Overview of elastic constant C12, estimated Vickers hardness and maximum zone-centre phonon frequency without LO shift in crystals of two elements

The values of elastic constant C12, estimated Vickers hardness and maximum zone-centre phonon frequency without LO shift shown here for 9 crystals of two elements come from PET-OMAD-S calculations carried out in UPET.

| crystal | C12 (GPa) | estimated Vickers hardness (GPa) | max. phonon at Γ, no LO shift (cm⁻¹) |
|---|---|---|---|
| Si7Sn5 (P3m1) | 39.34 | 4 | 443.7 |
| AlSb (wurtzite) | 35.98 | 4 | 317.7 |
| Ge7Sn3 (R3m) | 34.16 | 4 | 261.4 |
| Ge11Sn3 (R3m) | 35.09 | 4 | 270.9 |
| SiGe7 (P-43m) | 47.49 | 6 | 370.5 |
| Si3Ge11 (R3m) | 41.90 | 6 | 389.0 |
| Si7Ge (P3m1) | 54.49 | 7 | 493.0 |
| SnC (zinc blende) | 92.61 | 12 | 554.0 |
| BAs (zinc blende) | 78.90 | 16 | 688.8 |

There is a general tendency here: where the maximum zone-centre phonon frequency without LO shift is higher, the elastic constant C12 is usually higher as well. This does not hold for Si7Sn5 and SiGe7. The maximum zone-centre phonon frequency without LO shift of Si7Sn5 is higher (443.7 cm⁻¹ against 370.5 cm⁻¹), but its elastic constant C12 of 39.34 GPa is lower than the 47.49 GPa of SiGe7. Taking only the 5 crystals that contain germanium, the mean maximum zone-centre phonon frequency without LO shift is 357.0 cm⁻¹. For the others it is 501.0 cm⁻¹. The maximum zone-centre phonon frequency without LO shift ranges from 261.4 cm⁻¹ for Ge7Sn3 up to 688.8 cm⁻¹ for BAs.